For 6 crystals with the wurtzite structure, the effective electron mass, effective hole mass and lattice parameter a were obtained from AM05 calculations in Quantum ESPRESSO 7.5 and are collected in the following table.

```
crystal  electron mass (mₑ)  hole mass (mₑ)  a (Å)
AlP                    0.32           0.435  3.866
ZnS                    0.18           0.432  3.785
BP                     0.34           0.361  3.177
CdS                    0.13           0.336  4.145
GaP                    0.18           0.255  3.836
InP                    0.06           0.151  4.147
```

Among the crystals considered, InP has the largest lattice parameter a, at 4.147 Å, while the smallest lattice parameter a, 3.177 Å, is obtained for BP. On the whole, crystals with a larger effective electron mass are found to have a smaller lattice parameter a. Contrary to this tendency, AlP has a larger effective electron mass than ZnS (0.32 mₑ against 0.18 mₑ), while its lattice parameter a is larger (3.866 Å against 3.785 Å). The series BP 3.177 Å, AlP 3.866 Å, GaP 3.836 Å, InP 4.147 Å differs by a single element taken from successive rows of one group, and the lattice parameter a does not change in a single direction.